For 13 crystals of two elements, minimum direct gap, effective hole mass and effective electron mass were calculated with TASK using GPAW. The results are listed below. Structural relaxation was done separately, with r2SCAN, before these runs. Mean atomic mass is taken from the formula and is not an output of the calculations.

<table>
<tr><th>crystal</th><th>structure</th><th>minimum direct gap (eV)</th><th>mean atomic mass (u)</th><th>hole mass (mₑ)</th><th>electron mass (mₑ)</th></tr>
<tr><td>Ba3P4</td><td>Fdd2</td><td>1.023</td><td>77</td><td>0.82</td><td>0.69</td></tr>
<tr><td>AlN</td><td>wurtzite</td><td>5.873</td><td>20</td><td>0.72</td><td>0.32</td></tr>
<tr><td>SrS</td><td>rock salt</td><td>4.516</td><td>60</td><td>0.66</td><td>0.43</td></tr>
<tr><td>Li2Te</td><td>antifluorite</td><td>5.372</td><td>47</td><td>0.58</td><td>0.35</td></tr>
<tr><td>AlP</td><td>wurtzite</td><td>3.809</td><td>29</td><td>0.51</td><td>0.32</td></tr>
<tr><td>InCl</td><td>rock salt</td><td>2.780</td><td>75</td><td>0.41</td><td>0.36</td></tr>
<tr><td>CdP2</td><td>P2_1/c</td><td>1.211</td><td>58</td><td>0.37</td><td>0.30</td></tr>
<tr><td>BP</td><td>wurtzite</td><td>2.812</td><td>21</td><td>0.30</td><td>0.32</td></tr>
<tr><td>InP</td><td>wurtzite</td><td>1.846</td><td>73</td><td>0.28</td><td>0.12</td></tr>
<tr><td>BN</td><td>zinc blende</td><td>10.367</td><td>12</td><td>0.27</td><td>0.36</td></tr>
<tr><td>BP</td><td>zinc blende</td><td>3.564</td><td>21</td><td>0.23</td><td>0.29</td></tr>
<tr><td>BAs</td><td>zinc blende</td><td>3.487</td><td>43</td><td>0.19</td><td>0.27</td></tr>
<tr><td>PbTe</td><td>rock salt</td><td>1.696</td><td>167</td><td>0.14</td><td>0.18</td></tr>
</table>

At the top of the effective electron mass range is Ba3P4 with 0.69 mₑ. At the bottom is InP with 0.12 mₑ. Effective electron mass and effective hole mass tend to rise together: where effective electron mass is larger, effective hole mass is usually larger. InCl and AlN run against this tendency. InCl has the larger effective electron mass, 0.36 mₑ against 0.32 mₑ, yet its effective hole mass is smaller: 0.41 mₑ against 0.72 mₑ. In the series BN 0.36 mₑ, BP (zinc blende) 0.29 mₑ, BAs 0.27 mₑ, only one element changes, and effective electron mass decreases at every step.